Listed here are 11 crystals of four elements with their volume per atom and density, calculated at the PET-OMat-S level using UPET 0.3.1.

<table>
<tr><th>crystal</th><th>volume per atom (Å³)</th><th>density (g/cm³)</th></tr>
<tr><td>Ta3CrMo2N6 (P3m1)</td><td>10.3</td><td>11.741</td></tr>
<tr><td>Hf3Mo3CN5 (P3m1)</td><td>11.0</td><td>11.364</td></tr>
<tr><td>TaCrMo2N4 (P-6m2)</td><td>9.9</td><td>10.130</td></tr>
<tr><td>ZrWMo4N6 (P3m1)</td><td>10.4</td><td>9.859</td></tr>
<tr><td>CrFeCoSi (F-43m)</td><td>11.3</td><td>7.184</td></tr>
<tr><td>TiNbCN (I-4m2)</td><td>10.7</td><td>6.490</td></tr>
<tr><td>Cd2SiGeO6 (R3)</td><td>11.3</td><td>6.181</td></tr>
<tr><td>AlGa3P2N2 (P3m1)</td><td>16.0</td><td>4.224</td></tr>
<tr><td>RbKMn2F6 (Fm-3m)</td><td>15.8</td><td>3.669</td></tr>
<tr><td>LiGa2CuS4 (I-4)</td><td>19.6</td><td>3.577</td></tr>
<tr><td>Rb4MoSe2S2 (Cmm2)</td><td>36.4</td><td>3.342</td></tr>
</table>

The volume per atom is largest for Rb4MoSe2S2 and smallest for TaCrMo2N4, with values of 36.4 Å³ and 9.9 Å³. As a tendency, the volume per atom and the density run in opposite directions: the crystals whose volume per atom is larger mostly have a density that is lower. Hf3Mo3CN5 does not fit this tendency: its volume per atom is larger than that of ZrWMo4N6 (11.0 Å³ against 10.4 Å³), yet its density is higher (11.364 g/cm³ against 9.859 g/cm³). Although the atoms of Hf3Mo3CN5 take up more room than those of ZrWMo4N6, Hf3Mo3CN5 has the higher density, because its mean atomic mass is 75 u compared with 62 u. Averaged over the 6 crystals that contain nitrogen, the volume per atom is 11.4 Å³. For the rest of the table, the mean is 18.9 Å³.